The table below lists the calculated degree of spin polarisation near the Fermi level and elastic constant C11 of 7 crystals with the cubic perovskite structure. All values were obtained with PBE in VASP.

| crystal | degree of spin polarisation (%) | C11 (GPa) |
|---|---|---|
| CrPbO3 | 100.0 | 197.34 |
| KCoF3 | 100.0 | 101.79 |
| YFeO3 | 68.5 | 268.60 |
| InFeO3 | 50.2 | 244.73 |
| AlRuO3 | 22.9 | 298.91 |
| RuPbO3 | 7.1 | 247.03 |
| TiBiO3 | 3.9 | 272.07 |

As a rule, though not without exceptions, a higher degree of spin polarisation near the Fermi level goes along with a lower elastic constant C11 in this set. An exception is YFeO3: its degree of spin polarisation near the Fermi level is higher than that of InFeO3 (68.5 % against 50.2 %), yet its elastic constant C11 is higher (268.60 GPa against 244.73 GPa). The elastic constant C11 ranges from 101.79 GPa for KCoF3 up to 298.91 GPa for AlRuO3.